Calculation of basal-plane product of resistivity and mean free path and c-axis Drude plasma energy for crystals that contain gallium

Calculations were carried out with VASP 6.6.1 at the r2SCAN level for 8 crystals that contain gallium. The basal-plane product of resistivity and mean free path and c-axis Drude plasma energy obtained are listed below. Unlike the other quantities, the mean atomic mass follows from the composition alone and was not obtained from the calculations.

```
crystal   structure  basal-plane product of resistivity and mean free path (×10⁻¹⁶ Ω m²)  mean atomic mass (u)  c-axis Drude plasma energy (eV)
GaAu         P4/nmm                                                               11.865                133.35                            6.840
YGa2         P6/mmm                                                               14.349                 76.12                            4.204
CaGaO        P4/nmm                                                               10.657                 41.93                            0.984
Sc2ZnGa      P4/mmm                                                               14.168                 56.25                            3.959
TiGa2        I4/mmm                                                                8.435                 62.44                            4.125
Sc2GaC2      I4/mmm                                                               14.406                 36.73                            4.049
CaGaN        P4/nmm                                                               18.617                 41.27                            1.887
NbGaRhRu       P4mm                                                               10.347                 91.65                            4.269
```

A tendency is observed for the mean atomic mass to be higher where the c-axis Drude plasma energy is higher. A departure from this tendency is seen for Sc2GaC2 and CaGaO. Although the c-axis Drude plasma energy of Sc2GaC2 (4.049 eV) is higher than that of CaGaO (0.984 eV), its mean atomic mass is lower, at 36.73 u against 41.93 u. The extremes of the c-axis Drude plasma energy are given by GaAu with 6.840 eV at the upper end and by CaGaO with 0.984 eV at the lower end.